Using Quantum ESPRESSO 7.5 at the LDA level, we calculated the band gaps of 10 crystals of space group Pm that contain nitrogen. The table summarizes the results. Before the calculations, each crystal structure was relaxed with PBE. The mean atomic mass requires no calculation, as the formula determines it.

```
crystal       mean atomic mass (u)  band gap (eV)
ZrSi2N4                       29.1           2.04
Zr3Si2GeN8                    36.8           1.97
Sc4Ga3BN8                     32.0           1.91
Nb3Al3N8                      33.7           1.63
Nb3Ga3N8                      42.9           1.52
ZrSi2GeSn2N8                  40.7           1.33
V3In3N8                       43.5           1.25
AlGa3In4N8                    50.5           0.36
HfTiCN                        63.1           0.00
Al3InP2N2                     35.7           0.00
```

Crystals that contain indium, 3 in number, average 0.54 eV in band gap, while the rest average 1.49 eV. Crystals with a higher mean atomic mass tend to have a smaller band gap. Compared with Al3InP2N2, Nb3Ga3N8 has a higher mean atomic mass, 42.9 u against 35.7 u, and nevertheless a larger band gap, 1.52 eV against 0.00 eV.

Band gaps calculated with LDA are usually smaller than measured values.